### Results for crystals of space group P-3m1: net spin moments per atom

For 7 crystals of space group P-3m1, the net spin moments per atom were calculated in VASP 6.6.1 at the MS2 level and are listed in the table. The crystal structures were relaxed beforehand with PBE. The column for mean atomic mass is taken from the formula of each crystal rather than calculated.

```
crystal    mean atomic mass (u)  net moment per atom (μB)
Al5CoAg2                   51.2                     0.127
Hg3Ru9BC2                 103.1                     0.367
Hg3Ru9B2C                 103.0                     0.369
TiSn                       83.3                     0.639
FePd2                      89.6                     1.251
FePt2                     148.7                     1.253
FeCo2                      57.9                     2.017
```

The net spin moment per atom and the mean atomic mass show no clear relation in this table. Crystals that contain iron (3 of them) average 1.507 μB in net spin moment per atom, compared with 0.376 μB for the remaining entries. The net spin moment per atom hardly separates FePd2 (1.251 μB) from FePt2 (1.253 μB). The mean atomic mass does, at 89.6 u against 148.7 u.